The table below lists the formation energy and transverse speed of sound of 9 crystals of space group Pmm2 that contain gallium. All values were calculated with PBEsol in VASP.

```json
[
  {"crystal": "GaAuAsP", "formation energy (eV/atom)": -0.03, "transverse speed of sound (km/s)": 1.747},
  {"crystal": "GaTlAsP", "formation energy (eV/atom)": -0.05, "transverse speed of sound (km/s)": 2.251},
  {"crystal": "Ga4BiSb3", "formation energy (eV/atom)": -0.07, "transverse speed of sound (km/s)": 2.065},
  {"crystal": "GaIn3Sb4", "formation energy (eV/atom)": -0.08, "transverse speed of sound (km/s)": 1.956},
  {"crystal": "GaBAsP", "formation energy (eV/atom)": -0.09, "transverse speed of sound (km/s)": 3.993},
  {"crystal": "GaIn3As4", "formation energy (eV/atom)": -0.21, "transverse speed of sound (km/s)": 2.277},
  {"crystal": "GaIn3P4", "formation energy (eV/atom)": -0.24, "transverse speed of sound (km/s)": 2.786},
  {"crystal": "GaInAsP", "formation energy (eV/atom)": -0.25, "transverse speed of sound (km/s)": 2.691},
  {"crystal": "ScTaAlGa", "formation energy (eV/atom)": -0.34, "transverse speed of sound (km/s)": 2.908}
]
```

Crystals with a higher formation energy tend to have a lower transverse speed of sound. The tendency does not hold for GaBAsP compared with GaInAsP. With -0.09 eV/atom its formation energy is higher than the -0.25 eV/atom of GaInAsP, while its transverse speed of sound of 3.993 km/s is higher than 2.691 km/s. No crystal here exceeds GaBAsP in transverse speed of sound, which reaches 3.993 km/s, and none falls below GaAuAsP, which comes to 1.747 km/s. The transverse speed of sound decreases step by step in the series GaIn3P4 2.786 km/s, GaIn3As4 2.277 km/s, GaIn3Sb4 1.956 km/s, in which one element descends through its group.

Not all of the crystals here are known to be makeable. Some exist only on paper, and the calculations do not settle the question.